Calculations with HSE06 in the unnamed code provided the gap between filled and empty levels and distance to the site's neighbours for the 16 point defects in crystals that contain indium in the following table.

| crystal | crystal structure | defect | gap between filled and empty levels (eV) | mean distance to neighbours (Å) |
|---|---|---|---|---|
| InGeTe3 | – | 16.7% P, sheet | 0.000 | 2.28 |
| Mg2InSbN4 | Pmn2_1 | Ga-doped, cell of 64 atoms | 0.000 | 1.98 |
| GaInTe2 | I4/mcm | 6.25% S | 0.210 | 2.30 |
| In4CuAg3Te8 | P-4 | Zr-doped, cell of 32 atoms | 0.461 | 2.82 |
| InSb | zinc blende | Y-doped, cell of 32 atoms | 0.634 | 2.98 |
| InHgPSe | R3m | 14.3% Ga | 0.634 | 2.42 |
| AgInTe2 | I-42d | Se-doped, cell of 32 atoms | 0.970 | 2.68 |
| In2Si2O7 | C2/m | Zn-doped, cell of 33 atoms | 1.153 | 2.15 |
| CuInS2 | I-42d | 25% Ga | 1.472 | 2.31 |
| In2S3 | R-3c | 6.25% Y | 1.627 | 2.71 |
| In2O3 | R-3c | 3.57% Au | 1.649 | 2.21 |
| InCuO2 | R-3m | 6.25% S | 1.698 | 2.00 |
| In2SeS2 | I4_1md | Po-doped, cell of 40 atoms | 2.373 | 2.88 |
| InAgSe2O8 | C2/m | S-doped, cell of 48 atoms | 2.976 | 2.11 |
| NbInO4 | P2/c | Se-doped, cell of 24 atoms | 3.582 | 2.47 |
| InBiO3 | R3c | Tl-doped, cell of 40 atoms | 3.847 | 2.27 |

The distance to the site's neighbours ranges from 1.98 Å for Ga-doped Mg2InSbN4 to 2.98 Å for Y-doped InSb. No clear connection between distance to the site's neighbours and gap between filled and empty levels appears in these data.